This table gives calculated Poisson's ratio and Young's modulus of 13 crystals that contain cobalt. The calculations were done with PET-OMat-S in UPET.

| crystal | structure | Poisson's ratio | Young's modulus (GPa) |
|---|---|---|---|
| Al8Fe4CoNi3 | Pm-3m | 0.2427 | 267.8 |
| CoCu2SnTe4 | C2 | 0.3322 | 42.7 |
| BaCoF6 | R-3m | 0.3330 | 46.5 |
| Co4SiGe3 | Pm | 0.3361 | 154.9 |
| Co2NiIr | P-6m2 | 0.2805 | 267.4 |
| CoH | rock salt | 0.2550 | 300.6 |
| CoCuPdSn | Pmm2 | 0.3695 | 97.6 |
| Li3InCo2O6 | C2/m | 0.3001 | 140.2 |
| MnCoPd3Pt3 | P-4m2 | 0.3302 | 176.1 |
| TiTaCoRu | P4mm | 0.3351 | 198.8 |
| CoAgPdSn | Pm | 0.3920 | 68.8 |
| MnCoNiPt | Pmm2 | 0.2566 | 187.5 |
| CoNi4Si10 | R-3m | 0.3601 | 121.5 |

Young's modulus and Poisson's ratio mostly change in opposite directions, with higher Young's moduli going along with lower Poisson's ratios. TiTaCoRu and Li3InCo2O6 go against this. TiTaCoRu has the higher Young's modulus (198.8 GPa against 140.2 GPa), yet its Poisson's ratio, 0.3351, is higher than that of Li3InCo2O6, 0.3001. Crystals that contain tin, 3 in number, average 69.7 GPa in Young's modulus, compared with 186.1 GPa for the rest. Whether every crystal listed here can actually be made is not settled by these calculations. Some of them are known only on paper.